Longitudinal speed of sound and minimum optical phonon frequency of crystals of space group C2 that contain germanium

The table below collects the longitudinal speed of sound and minimum optical phonon frequency for 11 crystals of space group C2 that contain germanium, computed with MACE-MPA-0 in MACE 0.3.16. Keep in mind that the mean atomic mass is not an output of the calculations, because the formula fixes it.

```
crystal       longitudinal speed of sound (km/s)  min. optical phonon at Γ (cm⁻¹)  mean atomic mass (u)
Si3Ge3N8                                     8.9                           173.65                 29.59
TiNbSi2Ge2                                   7.2                           132.10                 57.03
ZrTa2Si4Ge2                                  6.4                           109.60                 78.97
ZrTaSi2Ge2                                   6.2                           110.13                 78.93
Zr6HfGeO16                                   6.0                            63.18                 43.94
ZrTiGe4O12                                   5.7                            63.36                 34.53
Ge2CO6                                       5.6                           117.27                 28.14
Si2GeO6                                      5.5                           114.79                 24.98
Mg2Ge2Sb3P                                   3.9                            49.69                 73.77
ZrSi2GeO8                                    3.7                            56.39                 29.00
Cu2GePbSe2S2                                 3.2                            33.32                 78.62
```

Of all the crystals here, Si3Ge3N8 gives the highest longitudinal speed of sound, 8.9 km/s, and Cu2GePbSe2S2 the lowest longitudinal speed of sound, 3.2 km/s. Broadly, crystals with a higher minimum optical phonon frequency also have a higher longitudinal speed of sound, though not every pair follows this. One exception is Ge2CO6 against ZrTa2Si4Ge2: Ge2CO6 has the higher minimum optical phonon frequency (117.27 cm⁻¹ against 109.60 cm⁻¹), yet its longitudinal speed of sound is lower, 5.6 km/s against 6.4 km/s.